For 9 crystals that contain indium, we calculated the bulk modulus and maximum zone-centre phonon frequency without LO shift with SevenNet-l3i5, using SevenNet. The results are collected in the table below.

```
crystal,bulk modulus (GPa),"max. phonon at Γ, no LO shift (cm⁻¹)"
In2CO (R3m),98.52,622.97
Y6GaInN8 (C2/m),171.10,574.87
Al2In4As3N3 (P3m1),76.02,508.08
In2CO (P-6m2),112.30,483.70
Al2GaInSbP3 (P1),61.52,400.59
AlGa4InAs6 (P3m1),55.20,324.04
In8As3P5 (Pm),53.25,321.13
Al3GaIn2Sb3As3 (Cm),50.64,284.32
In3AgAs2Se2 (P-4m2),48.13,205.21
```

Looking at the maximum zone-centre phonon frequency without LO shift, the largest value belongs to In2CO (R3m) (622.97 cm⁻¹) and the smallest to In3AgAs2Se2 (205.21 cm⁻¹). On the whole, the bulk modulus rises with the maximum zone-centre phonon frequency without LO shift.

Compare In2CO (R3m) and Y6GaInN8. In2CO (R3m) has the higher maximum zone-centre phonon frequency without LO shift, 622.97 cm⁻¹ against 574.87 cm⁻¹, yet the bulk modulus of In2CO (R3m), at 98.52 GPa, is lower than the 171.10 GPa of Y6GaInN8. Averaged over the 5 crystals that contain arsenic, the maximum zone-centre phonon frequency without LO shift is 328.56 cm⁻¹. For the remaining crystals it is 520.53 cm⁻¹.